The maximum shift of a host atom, maximum atomic spin moment and outward shift of the neighbours of 8 point defects in crystals that contain aluminium were calculated with PBEsol in GPAW 26.7.0 and are listed below.

```
crystal,crystal structure,defect,max. shift of a host atom (Å),max. spin moment of an atom (μB),mean outward shift of neighbours (Å)
AlCo,CsCl type,"Co-on-Al antisite, cell of 32 atoms",0.023,1.5,0.0
AlFe3,Fm-3m,"Fe-on-Al antisite, cell of 32 atoms",0.056,2.3,-0.1
Cr3AlCl4O4,–,"O vacancy (next to 4 Cr), sheet, cell of 23 atoms",0.080,2.7,0.0
Al2Ga3As5,R3m,"Al vacancy (site 1 of 2), cell of 29 atoms",0.300,0.1,-0.2
Al5As3P2,Cm,"As vacancy (site 1 of 3), cell of 29 atoms",0.379,0.1,-0.3
Al2B3N5,C2,"N vacancy (site 1 of 3), cell of 29 atoms",0.415,0.1,0.0
AlAs,Cmc2_1,"As vacancy, −1% biaxial strain in the (10-10) plane, cell of 31 atoms",0.505,0.1,-0.3
Al2SeS,–,"Al vacancy (next to 1 Al and 3 Se), sheet, cell of 35 atoms",1.082,0.0,-0.7
```

The maximum atomic spin moment is largest for the O vacancy in Cr3AlCl4O4 (2.7 μB) and smallest for the Al vacancy in Al2SeS (0.0 μB). Crystals with a larger maximum shift of a host atom mostly have a smaller maximum atomic spin moment. An exception: the maximum shift of a host atom of the O vacancy in Cr3AlCl4O4 is larger than that of the Co-on-Al antisite in AlCo (0.080 Å against 0.023 Å), but its maximum atomic spin moment is larger (2.7 μB against 1.5 μB). Of the crystals, 3 contain arsenic. Their mean maximum atomic spin moment is 0.1 μB, against 1.3 μB for the others.